The table below lists the band gap and lattice parameter a of 9 crystals with the spinel structure that contain sulfur, calculated with LDA in SIESTA 5.4.2. For clarity, the mean atomic mass is derived from the formula and is not a calculated result.

| crystal | mean atomic mass (u) | band gap (eV) | a (Å) |
|---|---|---|---|
| Co2CuS4 | 44 | 0.0 | 9.2888 |
| CuRh2S4 | 57 | 0.0 | 9.6959 |
| Co2NiS4 | 44 | 0.0 | 9.1536 |
| NiRh2S4 | 56 | 0.0 | 9.5494 |
| MgCr2S4 | 37 | 0.4 | 9.9936 |
| Al2HgS4 | 55 | 1.6 | 10.2163 |
| ZnAl2S4 | 35 | 2.3 | 9.9582 |
| MgAl2S4 | 30 | 2.4 | 10.1186 |
| Al2CdS4 | 42 | 2.5 | 10.1990 |

Of the crystals listed, Al2HgS4 has the largest lattice parameter a, at 10.2163 Å, while Co2NiS4 has the smallest, at 9.1536 Å. Crystals with a larger lattice parameter a tend to have a larger band gap as well, although the trend is not strict. Compare Al2HgS4 with MgAl2S4. The lattice parameter a is 10.2163 Å for Al2HgS4 and 10.1186 Å for MgAl2S4, so it is larger for Al2HgS4, yet the band gap of Al2HgS4, 1.6 eV, is smaller than the 2.4 eV of MgAl2S4. For the 4 crystals that contain aluminium, the lattice parameter a averages 10.1230 Å. The remaining crystals average 9.5363 Å. Although the lattice parameter a is almost identical for MgCr2S4 (9.9936 Å) and ZnAl2S4 (9.9582 Å), the band gap differs markedly: 0.4 eV against 2.3 eV.